Table of maximum zone-centre phonon frequency without LO shift and density of states near the Fermi level for crystals that contain platinum

Listed below are 7 crystals that contain platinum together with their maximum zone-centre phonon frequency without LO shift and density of states near the Fermi level, as obtained from calculations with GAM in VASP 6.6.1.

```
crystal  structure  max. phonon at Γ, no LO shift (cm⁻¹)  DOS within 0.2 eV of the Fermi level (states/eV per atom)
PtSi2     fluorite                                 316.5                                                       0.28
AlCuPt2     I4/mmm                                 308.7                                                       0.22
NiPt2Sn     P4/mmm                                 209.3                                                       0.46
NbPt2       I4/mmm                                 189.2                                                       0.60
TaPt2       I4/mmm                                 175.1                                                       0.45
NbPt     CsCl type                                 116.9                                                       1.60
TaPt     CsCl type                                 103.3                                                       1.39
```

The density of states near the Fermi level ranges from 0.22 states/eV per atom for AlCuPt2 to 1.60 states/eV per atom for NbPt. In general, the density of states near the Fermi level is lower where the maximum zone-centre phonon frequency without LO shift is higher. A counterexample is provided by PtSi2 and AlCuPt2. The former has the higher maximum zone-centre phonon frequency without LO shift, 316.5 cm⁻¹ as opposed to 308.7 cm⁻¹, but the higher density of states near the Fermi level, 0.28 states/eV per atom as opposed to 0.22 states/eV per atom.